# Calculated mean nearest-neighbour distance, density and formation energy of crystals that contain selenium

We consider here 8 crystals that contain selenium, whose mean nearest-neighbour distance, density and formation energy were computed with vdW-DF-cx in SIESTA 5.4.2 and are listed in the table that follows. The mean atomic mass is not a result of the calculations but follows directly from the chemical formula.

```
crystal             mean nearest-neighbour distance (Å)  density (g/cm³)  formation energy (eV/atom)  mean atomic mass (u)
As4SeS (Pc)                                        2.44            5.073                      0.0368                 68.45
GaCuSe2 (R-3m)                                     2.37            5.176                     -0.1643                 72.80
Sc2Te2Se (R-3m)                                    2.83            5.208                     -1.4271                 84.82
Ti4Te3Se3S2 (P3m1)                                 2.58            5.406                     -1.1506                 72.94
Ta2MoSe8 (Cmmm)                                    2.45            5.586                     -0.1591                 99.06
CuSe (wurtzite)                                    2.37            5.713                      0.0482                 71.26
MoTeSe (P-3m1)                                     2.62            7.293                     -0.4086                100.84
W3MoSe8 (Pm)                                       2.57            8.462                     -0.5023                106.60
```

Of the crystals in the table, CuSe has the highest formation energy, at 0.0482 eV/atom, and Sc2Te2Se the lowest, at -1.4271 eV/atom. On the whole, crystals with a larger mean nearest-neighbour distance have a lower formation energy, though the tendency is not without exceptions. The tendency does not hold for As4SeS and GaCuSe2. Although the mean nearest-neighbour distance of As4SeS is larger (2.44 Å as against 2.37 Å), its formation energy of 0.0368 eV/atom is higher than the -0.1643 eV/atom of GaCuSe2. Consider Ti4Te3Se3S2 and W3MoSe8. Their mean nearest-neighbour distances are nearly equal, 2.58 Å against 2.57 Å, whereas their formation energies, -1.1506 eV/atom against -0.5023 eV/atom, are not.